Calculated elastic constant C13 and minimum optical phonon frequency are given below for 12 crystals of space group I-4. All values were obtained with SevenNet-0 using SevenNet.

| crystal | C13 (GPa) | min. optical phonon at Γ (cm⁻¹) |
|---|---|---|
| ZnAgSbO4 | 35.0 | 51 |
| ZnAgAsO4 | 37.1 | 51 |
| ZnAgPO4 | 39.5 | 49 |
| Zn2GeSnAs4 | 44.9 | 64 |
| InCu2BTe4 | 46.6 | 46 |
| NiCu2PbS4 | 56.3 | 52 |
| Si9Ge | 63.8 | 147 |
| Si9C | 72.0 | 159 |
| Sm2NbVO8 | 82.1 | 96 |
| Zr2TiSiO8 | 124.3 | 127 |
| HfSi2SnO8 | 138.6 | 147 |
| HfNbSi2O8 | 149.1 | 132 |

Where the minimum optical phonon frequency is higher, the elastic constant C13 is usually higher too, although the relation is not strict. The tendency does not hold for Si9C and HfNbSi2O8. Although Si9C has a higher minimum optical phonon frequency (159 cm⁻¹, against 132 cm⁻¹ for HfNbSi2O8), its elastic constant C13 of 72.0 GPa is lower than the 149.1 GPa of HfNbSi2O8. Among the 5 crystals that contain silicon, the elastic constant C13 averages 109.6 GPa. Among the remaining crystals it averages 48.8 GPa. The elastic constant C13 decreases steadily through ZnAgPO4 39.5 GPa, ZnAgAsO4 37.1 GPa, ZnAgSbO4 35.0 GPa, where a single element is exchanged for the next one down the group. The elastic constant C13 is highest for HfNbSi2O8, at 149.1 GPa, and lowest for ZnAgSbO4, at 35.0 GPa. Some of the crystals here exist only on paper, and calculations of this sort cannot show which of them can be made.